**Mean nearest-neighbour distance, formation energy and density of crystals of four elements**

Below are the mean nearest-neighbour distance, formation energy and density of 9 crystals of four elements. The values come from PBE calculations done in VASP 6.6.1, not from measurement. The mean atomic mass is listed for reference and follows from the formula, not from any calculation.

```
crystal	mean atomic mass (u)	mean nearest-neighbour distance (Å)	formation energy (eV/atom)	density (g/cm³)
Sr2Ta2GaIr4 (C2/m)	153	2.672	-0.4673	11.4
Zr2InCdNi (Cmmm)	94	2.689	-0.3050	7.8
Ga4SbAs2P (Amm2)	73	2.464	-0.2729	4.9
Cu3Bi2PS6 (P-3m1)	69	2.596	-0.0553	6.2
MgSnSeS (Pmm2)	64	2.665	-0.7676	4.3
Zr2TiWSi8 (C222)	53	2.581	-0.4637	5.8
NaZr2BiO6 (Fm-3m)	51	2.243	-2.4259	6.0
SrZnSn2O6 (P4/mmm)	49	2.192	-1.5103	6.0
Al5GaIn2O12 (P1)	31	1.836	-2.4581	4.7
```

Cu3Bi2PS6 has the highest formation energy in the table, −0.0553 eV/atom, and Al5GaIn2O12 the lowest, −2.4581 eV/atom. As a rule, the formation energy tends to be higher where the mean atomic mass is higher. Against the tendency, the formation energy of Sr2Ta2GaIr4 is lower than that of Cu3Bi2PS6 (−0.4673 eV/atom against −0.0553 eV/atom), even though Sr2Ta2GaIr4 has the higher mean atomic mass (153 u against 69 u). For the 3 entries that contain oxygen, the formation energy averages −2.1314 eV/atom. The remaining entries average −0.3886 eV/atom.